For 13 point defects in crystals that contain selenium I ran mBJ calculations in VASP. The table gives the resulting maximum atomic spin moment and maximum gap near the Fermi level. The geometries come from an earlier PBEsol relaxation.

\begin{tabular}{lrrrr}
\hline
crystal & crystal structure & defect & max. spin moment of an atom (μB) & max. gap near the Fermi level (eV) \\
\hline
Zn3HgSe2S2 & Amm2 & 12.5\% Sb & 0.26 & 1.33 \\
In2CdSe4 & P-42m & Na-doped, +1\% biaxial strain in the (001) plane, cell of 28 atoms & 0.11 & 1.73 \\
ZnCd5Se6 & R3 & Bi-doped, cell of 24 atoms & 0.38 & 1.81 \\
Zn2SeS & R3m & Sb-doped, cell of 28 atoms & 0.32 & 1.23 \\
K2Se & I4/mmm & Se-on-K antisite, +1.5\% biaxial strain in the (001) plane, cell of 24 atoms & 0.33 & 1.34 \\
Y2CdSe4 & I4\_1/amd & As-doped, cell of 28 atoms & 0.37 & 0.44 \\
VTl3Se4 & I-43m & As-doped, cell of 32 atoms & 0.24 & 1.02 \\
SrLi4Se2I2 & P4/mmm & I vacancy (4-fold site), cell of 35 atoms & 0.02 & 1.58 \\
Zn2TeSe & R3m & 14.3\% Bi & 0.30 & 1.31 \\
Zn4SeS3 & Pmm2 & As-doped, cell of 32 atoms & 0.32 & 2.25 \\
Mg8SeS7 & P3m1 & 4.76\% P & 0.37 & 3.61 \\
Na3SbSe4 & I-43m & As-doped, cell of 32 atoms & 0.44 & 0.69 \\
BeSe & zinc blende & H interstitial, cell of 55 atoms & 0.31 & 1.47 \\
\hline
\end{tabular}

The maximum gap near the Fermi level and the maximum atomic spin moment show no clear connection here. Of all entries, As-doped Na3SbSe4 has the largest maximum atomic spin moment (0.44 μB) and the I vacancy in SrLi4Se2I2 the smallest (0.02 μB).